### Results for crystals with the bcc structure: density of states near the Fermi level and mean nearest-neighbour distance

This section reports density of states near the Fermi level and mean nearest-neighbour distance of 6 crystals with the bcc structure, computed with vdW-DF-cx in SIESTA 5.4.2.

```
crystal,DOS within 0.2 eV of the Fermi level (states/eV per atom),mean nearest-neighbour distance (Å)
Ti,2.204,2.79
In,0.462,3.27
Cd,0.397,3.04
W,0.464,2.74
Cu,0.301,2.46
Ta,1.308,2.85
```

The largest mean nearest-neighbour distance in the table belongs to In (3.27 Å), the smallest to Cu (2.46 Å). Sorting the crystals by mean nearest-neighbour distance gives no systematic ordering of the density of states near the Fermi level.